### Data set: substitution energy, distance to the site's neighbours and change in volume per atom of titanium-doped crystals

This data set contains 9 titanium-doped crystals. For each, UPET 0.3.1 with PET-OMat-S provides the calculated substitution energy, distance to the site's neighbours and change in volume per atom.

\begin{tabular}{lrrrrr}
\hline
crystal & crystal structure & defect & substitution energy (eV) & mean distance to neighbours (Å) & change in volume (\%) \\
\hline
V7Co & Im-3m & Ti-doped, cell of 32 atoms & 0.4 & 2.6084 & 0.70 \\
InAs & zinc blende & Ti-doped, cell of 32 atoms & 0.0 & 2.5243 & -0.90 \\
VPt3 & Cu3Au type & Ti-doped, cell of 32 atoms & -1.6 & 2.7770 & 0.37 \\
InBiO3 & R3c & Ti-doped, cell of 40 atoms & -3.4 & 2.0738 & -2.58 \\
Fe & bcc & Ti-doped, cell of 32 atoms & -0.8 & 2.5006 & 1.10 \\
YScInN3 & P3m1 & Ti-doped, cell of 24 atoms & 1.2 & 2.2199 & -1.43 \\
Zr3HfC4 & Cmmm & Ti-doped, −2.4\% biaxial strain in the (110) plane, cell of 32 atoms & 0.5 & 2.2721 & -0.49 \\
Sc5InN6 & Cmmm & Ti-doped, cell of 24 atoms & 0.6 & 2.1827 & -1.66 \\
TaV2 & cubic Laves & Ti-doped, cell of 24 atoms & 0.5 & 2.5833 & 0.79 \\
\hline
\end{tabular}

Crystals with a larger distance to the site's neighbours mostly have a larger change in volume per atom as well. The tendency does not hold for Ti-doped VPt3 and Ti-doped Fe. Although Ti-doped VPt3 has a larger distance to the site's neighbours (2.7770 Å, against 2.5006 Å for Ti-doped Fe), its change in volume per atom of 0.37 % is smaller than the 1.10 % of Ti-doped Fe. Ti-doped InAs and Ti-doped Fe match closely in distance to the site's neighbours (2.5243 Å against 2.5006 Å) and still differ clearly in change in volume per atom (-0.90 % against 1.10 %). All defects are neutral. Their energies assume that atoms are exchanged with the pure elements.